This table contains the bulk modulus, shear modulus and minimum optical phonon frequency of 10 crystals of three elements. All values were obtained from calculations with MACE-MPA-0 in MACE.

```
crystal	structure	bulk modulus (GPa)	shear modulus (GPa)	min. optical phonon at Γ (cm⁻¹)
Mg3SiTe	Pmmm	38.7	13.8	-149.2
Ge3Sn3As8	R-3m	53.1	10.5	-36.3
NdAlAu	P6_3/mmc	71.0	33.0	53.3
Cr3WO8	Pm	113.5	58.0	54.6
V5P4Br4	Cm	27.4	18.7	70.8
CoCu5Sn2	Pmm2	116.8	39.3	79.7
ZrNbO4	R-3m	259.6	83.3	98.1
HfMoSi4	F222	186.1	105.7	123.9
Zr5CN4	C2/m	249.2	150.1	129.0
AlFeCo2	P4/mmm	184.4	108.0	190.5
```

Crystals with a higher shear modulus tend to have a higher minimum optical phonon frequency as well, although the relation is not strict. Compared with Ge3Sn3As8, Mg3SiTe has the higher shear modulus (13.8 GPa against 10.5 GPa) and nevertheless the lower minimum optical phonon frequency (-149.2 cm⁻¹ against -36.3 cm⁻¹), contrary to the tendency. Among these crystals, the shear modulus is highest for Zr5CN4 (150.1 GPa) and lowest for Ge3Sn3As8 (10.5 GPa).

Where a frequency in this table is listed as negative, it represents an imaginary mode. Such a mode implies that the structure cannot be stable in its present form.